# A comparison of minimum direct gaps across crystals that contain hafnium

Calculations with PBE, performed in CP2K 2026.2, provide the minimum direct gaps of the 11 crystals that contain hafnium gathered in the following table. Structural relaxation had been carried out beforehand with PBEsol, and these structures were used without change. The mean atomic mass is not a result of the calculations but follows directly from the chemical formula.

| crystal | structure | mean atomic mass (u) | minimum direct gap (eV) |
|---|---|---|---|
| HfSi5C6 | P3m1 | 33 | 1.313 |
| HfC5N8 | I-4 | 25 | 1.523 |
| HfTiN2O | Cm | 54 | 1.762 |
| HfGe2SnO6 | P4/m | 54 | 1.890 |
| HfSnPb2O6 | P4/m | 81 | 2.292 |
| BaHfN2 | R3m | 86 | 2.309 |
| KLaHfTiO6 | F-43m | 50 | 2.319 |
| ZrHfGe2O8 | P422 | 45 | 3.780 |
| BaHf2PbO6 | Amm2 | 80 | 3.969 |
| ZrHfGe2O8 | I-4 | 45 | 4.163 |
| HfSiO4 | C2/m | 45 | 4.908 |

Of all entries, HfSiO4 shows the largest minimum direct gap and HfSi5C6 the smallest. There is no evident connection here between the minimum direct gap and the mean atomic mass. With minimum direct gaps of 2.309 eV and 2.319 eV, BaHfN2 and KLaHfTiO6 are almost alike in this respect, but their mean atomic masses, 86 u and 50 u, are clearly apart.